Results for crystals of space group R3 that contain germanium: lattice parameter a and formation energy

Below are 11 crystals of space group R3 that contain germanium. Their lattice parameter a and formation energy come from calculations with PBE, run in SIESTA.

```
crystal	a (Å)	formation energy (eV/atom)
Ru4Ge3C	7.1109	0.082
Ru4Ge3Pb	7.0350	0.062
Ru4Ge3Sn	6.9956	-0.119
Ru4SiGe3	6.9255	-0.299
Pd4Si3Ge	6.8882	-0.342
Ru4Si3Ge	6.7370	-0.493
Mg2TiGeSe6	6.6853	-0.824
VCo3Si3Ge	6.4312	-0.350
Fe4Si3Ge	6.3483	-0.322
Mg2TiGeS6	6.3159	-1.009
Zn2GePbO6	5.3418	-1.252
```

Compare the columns for formation energy and lattice parameter a. Where the formation energy is higher, the lattice parameter a is mostly larger too. Fe4Si3Ge and Ru4Si3Ge go against this tendency. Fe4Si3Ge has the higher formation energy of the two (-0.322 eV/atom and -0.493 eV/atom), but its lattice parameter a of 6.3483 Å is smaller than that of Ru4Si3Ge, which is 6.7370 Å. Ru4Ge3C has the largest lattice parameter a in the table, 7.1109 Å. At the other end, Zn2GePbO6 has the smallest lattice parameter a, 5.3418 Å.